The following table covers 13 crystals of space group R3m. Their band gaps are not measured values but results of HSE06 calculations that I carried out with the unnamed code. The geometry of each crystal comes from a prior relaxation with LDA. The mean atomic mass is fixed by the formula of each crystal and is therefore not a calculated result.

```
crystal      mean atomic mass (u)  band gap (eV)
GaInSb2                     107.0          0.366
AlGa4In3Sb8                 101.5          0.560
ZnNiTe2                      94.8          0.000
AlGa4In3As8                  78.1          1.015
Zn2AsBr                      71.4          0.291
In2PN                        68.7          0.000
Al2InBAs4                    59.9          0.208
AlGa4In3P8                   56.1          1.961
YInCdO4                      54.3          2.516
ScInCdO4                     48.0          2.796
BaTiO3                       46.6          3.657
AlInCdO4                     45.5          2.656
Al2InBP4                     37.9          1.053
```

Where one crystal has a larger band gap than another, its mean atomic mass is in most cases lower. AlGa4In3Sb8 does not fit this tendency: its band gap is larger than that of In2PN (0.560 eV against 0.000 eV), yet its mean atomic mass is higher (101.5 u against 68.7 u). Of the crystals in the table, 4 contain oxygen. Their mean band gap is 2.906 eV, compared with 0.606 eV for the remaining ones.